## Crystals that contain copper compared by heat capacity at 300 K, volume per atom and Fermi velocity

Calculations with PBEsol in VASP provided the heat capacity at 300 K, volume per atom and Fermi velocity of 9 crystals that contain copper, which are summarized in the table below.

| crystal | structure | isobaric heat capacity at 300 K (J/(K·mol of atoms)) | volume per atom (Å³) | mean Fermi velocity (×10⁵ m/s) |
|---|---|---|---|---|
| AlCu2Ru | F-43m | 23.62 | 12.5 | 5.174 |
| AlNiCu2 | P2/m | 23.72 | 11.7 | 5.489 |
| ScAlCu2 | Heusler | 23.93 | 14.4 | 5.618 |
| ScInCu2 | Heusler | 24.67 | 15.8 | 6.008 |
| Al2CuPt | P2/m | 23.79 | 13.9 | 7.379 |
| Al2CuAg | R3m | 24.42 | 15.0 | 9.065 |
| Al2NiCu | Heusler | 23.24 | 12.2 | 10.372 |
| LiCu2Si | Heusler | 22.54 | 11.5 | 10.698 |
| MgZnCu2 | Heusler | 24.64 | 13.4 | 12.260 |

The heat capacity at 300 K and the volume per atom tend to rise together: a higher heat capacity at 300 K usually comes with a larger volume per atom. Not every pair follows the rule. For MgZnCu2 the heat capacity at 300 K is 24.64 J/(K·mol of atoms) and for ScAlCu2 it is 23.93 J/(K·mol of atoms), yet the volume per atom of MgZnCu2 (13.4 Å³) is smaller than that of ScAlCu2 (14.4 Å³). The highest heat capacity at 300 K in the table belongs to ScInCu2, at 24.67 J/(K·mol of atoms), and the lowest to LiCu2Si, at 22.54 J/(K·mol of atoms).